Point defects in crystals that contain yttrium: maximum atomic spin moment and gap between filled and empty levels

Below you will find 9 point defects in crystals that contain yttrium. Their maximum atomic spin moment and gap between filled and empty levels were computed with LDA in VASP. We did not relax the structures with the same method. They had already been relaxed with r2SCAN.

| crystal | crystal structure | defect | max. spin moment of an atom (μB) | gap between filled and empty levels (eV) |
|---|---|---|---|---|
| YVO4 | I4_1/a | W-doped, cell of 24 atoms | 0.34 | 0.00 |
| YSc4N5 | C2/m | Sc vacancy (site 1 of 2), cell of 29 atoms | 0.14 | 0.00 |
| YGaIn2N4 | Cm | Ga vacancy, cell of 31 atoms | 0.46 | 0.00 |
| YNbO4 | P2/c | W-doped, cell of 24 atoms | 0.67 | 0.00 |
| YScSi2O7 | C2 | Ga-doped, cell of 33 atoms | 0.42 | 0.03 |
| YScTa2O8 | P2 | H interstitial, cell of 25 atoms | 0.29 | 0.07 |
| YScSiO5 | C2 | Cl-doped, cell of 32 atoms | 0.35 | 0.15 |
| Y2TaNbO8 | C2 | Br-doped, cell of 24 atoms | 0.67 | 0.28 |
| YAlO3 | Pnma | 4.17% P | 0.29 | 0.40 |

Sorting by maximum atomic spin moment does not bring any clear order into gap between filled and empty levels for this set.